Using CP2K with PBE+D3, we computed the volume per atom, band gap and density of states near the Fermi level of 12 crystals that contain silicon, and the table reports the results. With PBE+D3, calculated band gaps usually fall below the measured values.

```
crystal            volume per atom (Å³)  band gap (eV)  DOS within 0.2 eV of the Fermi level (states/eV per atom)
Ba3Al2Si2 (Immm)                 30.851           0.00                                                       0.45
BaSiGe (R3m)                     28.190           0.00                                                       0.30
LaSi (Pnma)                      25.256           0.00                                                       0.81
BaSi2 (CdI2 type)                25.047           0.00                                                       0.26
Si2Ge3Pb2C (Pm)                  23.501           0.00                                                       0.14
CaSiGe (R3m)                     22.892           0.00                                                       0.20
SnGeSiC (Pmm2)                   18.422           0.00                                                       0.29
SiGe2C (P-4m2)                   16.764           0.00                                                       0.05
Ag2SiPbO4 (Pmmm)                 12.876           0.00                                                       0.21
GeSiC2 (C2/m)                    11.281           0.00                                                       0.15
SiC (Pmma)                       10.610           0.00                                                       0.20
SiC (rock salt)                   8.210           0.00                                                       0.14
```

The values of the volume per atom span a range between SiC (rock salt), at 8.210 Å³, and Ba3Al2Si2, at 30.851 Å³. The density of states near the Fermi level and the volume per atom broadly rise together: a higher density of states near the Fermi level usually goes with a larger volume per atom. An example that departs from the trend is Ag2SiPbO4. Its density of states near the Fermi level of 0.21 states/eV per atom lies above the 0.14 states/eV per atom of Si2Ge3Pb2C, yet its volume per atom is smaller: 12.876 Å³ against 23.501 Å³. Averaged over the 3 crystals that contain barium, the volume per atom is 28.029 Å³. For the remaining crystals, the average is 16.646 Å³.